# Results for crystals of space group R-3m: minimum direct gaps

Listed below are 9 crystals of space group R-3m together with their minimum direct gaps. These quantities were computed with r2SCAN+rVV10, and the calculations were run in VASP. The calculations rest on crystal structures obtained beforehand by relaxation with HSE06+D3. The mean atomic mass follows from the formula of each compound and is included for reference, not as a calculated result.

| crystal | mean atomic mass (u) | minimum direct gap (eV) |
|---|---|---|
| Sb2Te3 | 125 | 0.232 |
| La2Te2S | 113 | 1.510 |
| P2Te2S | 70 | 0.786 |
| Sc2Te2S | 75 | 1.120 |
| CS14 | 31 | 2.931 |
| Bi2Te2S | 141 | 0.521 |
| GaS | 51 | 2.115 |
| HfSe2 | 112 | 1.754 |
| As2Te2S | 87 | 0.803 |

A higher mean atomic mass is, for the most part, accompanied by a smaller minimum direct gap. La2Te2S and P2Te2S do not follow the tendency. The mean atomic mass is 113 u for La2Te2S and 70 u for P2Te2S, so higher for La2Te2S, while the minimum direct gap of La2Te2S (1.510 eV) is larger than that of P2Te2S (0.786 eV). Another exception concerns HfSe2, whose mean atomic mass of 112 u is higher than the 75 u of Sc2Te2S, while its minimum direct gap of 1.754 eV is nonetheless larger than the 1.120 eV of Sc2Te2S. The 6 crystals that contain tellurium have a mean minimum direct gap of 0.829 eV, while the remaining crystals have a mean of 2.267 eV.